## The density and lattice parameter b of crystals of space group Pmmm that contain hydrogen from calculation

This table holds calculated density and lattice parameter b for 8 crystals of space group Pmmm that contain hydrogen. The calculations used MACE-MPA-0 and were run in MACE 0.3.16.

| crystal | density (g/cm³) | b (Å) |
|---|---|---|
| ScNbH2 | 5.03 | 2.99 |
| ScCrH2 | 3.93 | 3.17 |
| MgAgHBr2 | 4.69 | 3.76 |
| NaZnHBr2 | 4.07 | 3.79 |
| NaMgHBr2 | 3.21 | 3.82 |
| NaCdHBr2 | 4.28 | 3.88 |
| KMgHBr2 | 3.11 | 4.01 |
| RbMgHBr2 | 3.57 | 4.11 |

Of the crystals in the table, ScNbH2 has the highest density, at 5.03 g/cm³, and KMgHBr2 has the lowest density, at 3.11 g/cm³. Where the lattice parameter b is larger, the density is mostly lower. An exception to this is NaCdHBr2. Its lattice parameter b (3.88 Å) is larger than that of ScCrH2 (3.17 Å), yet its density (4.28 g/cm³) is higher than the 3.93 g/cm³ of ScCrH2. The lattice parameter b hardly differs between NaZnHBr2 (3.79 Å) and NaMgHBr2 (3.82 Å), while the density does: 4.07 g/cm³ against 3.21 g/cm³. Along NaMgHBr2 3.21 g/cm³, KMgHBr2 3.11 g/cm³, RbMgHBr2 3.57 g/cm³, where one element moves down its group, the density follows no steady trend.